### Results for crystals that contain nitrogen: bulk modulus and Young's modulus

The unnamed code was used with r2SCAN to calculate the bulk modulus and Young's modulus of 13 crystals that contain nitrogen. The table gives the results.

<table>
<tr><th>crystal</th><th>structure</th><th>bulk modulus (GPa)</th><th>Young's modulus (GPa)</th></tr>
<tr><td>Li5MoAs2N</td><td>P4/mmm</td><td>76.32</td><td>127.6</td></tr>
<tr><td>Al2PN</td><td>P3m1</td><td>122.11</td><td>171.7</td></tr>
<tr><td>Cu3N</td><td>ReO3 type</td><td>129.31</td><td>111.5</td></tr>
<tr><td>LaSc3N4</td><td>Cmmm</td><td>179.25</td><td>285.9</td></tr>
<tr><td>Lu5Y2GaN8</td><td>P4/mmm</td><td>180.62</td><td>327.5</td></tr>
<tr><td>YSc2N3</td><td>I4/mmm</td><td>189.89</td><td>350.4</td></tr>
<tr><td>GaAlN2</td><td>Pmn2_1</td><td>204.25</td><td>307.3</td></tr>
<tr><td>ZrTi3N2</td><td>Amm2</td><td>204.71</td><td>295.7</td></tr>
<tr><td>Hf4C3N</td><td>Pm-3m</td><td>256.62</td><td>486.9</td></tr>
<tr><td>ZrN</td><td>NiAs type</td><td>258.90</td><td>383.3</td></tr>
<tr><td>Zr2MoC2N</td><td>P3m1</td><td>259.86</td><td>408.2</td></tr>
<tr><td>ZrTiN2</td><td>P4/mmm</td><td>271.46</td><td>423.8</td></tr>
<tr><td>TaNb2N3</td><td>R32</td><td>340.85</td><td>581.7</td></tr>
</table>

For TaNb2N3, the bulk modulus is 340.85 GPa. No other crystal here reaches that. At the other end stands Li5MoAs2N, with 76.32 GPa. The bulk modulus tends to follow the Young's modulus. It is mostly higher where the Young's modulus is higher. Lu5Y2GaN8 and ZrTi3N2 break the tendency. With 327.5 GPa, the Young's modulus of Lu5Y2GaN8 is higher than the 295.7 GPa of ZrTi3N2. Its bulk modulus, 180.62 GPa, is lower than the 204.71 GPa of ZrTi3N2.

Calculations of this kind do not show whether all these crystals can be made. Some exist only on paper.